Table of volume per atom and density of states near the Fermi level for crystals that contain zirconium

For each of 9 crystals that contain zirconium, the table gives volume per atom and density of states near the Fermi level. Values are results of LDA calculations carried out with GPAW 26.7.0.

| crystal | volume per atom (Å³) | DOS within 0.2 eV of the Fermi level (states/eV per atom) |
|---|---|---|
| ZrHfC2 (P4/mmm) | 12.21 | 0.141 |
| ZrAlCu2 (Heusler) | 14.27 | 0.309 |
| ZrTi3Si4 (Pm) | 14.92 | 0.298 |
| ZrTiW2Si4 (Pmm2) | 15.08 | 0.421 |
| ZrWSi2 (Pmmm) | 15.42 | 0.548 |
| Li5Zr2 (R-3m) | 18.34 | 0.697 |
| ZrHfGa (Ima2) | 18.90 | 0.896 |
| Zr2InAg (P4mm) | 20.06 | 0.836 |
| LuZrHf2 (Pmm2) | 22.03 | 0.746 |

A larger volume per atom mostly goes with a higher density of states near the Fermi level in this set. The tendency does not hold for LuZrHf2 compared with ZrHfGa. With a larger volume per atom (22.03 Å³, against 18.90 Å³ for ZrHfGa), LuZrHf2 has a lower density of states near the Fermi level, 0.746 states/eV per atom against 0.896 states/eV per atom.

Measured volumes are usually slightly larger than those from LDA. The calculated densities are therefore slightly high.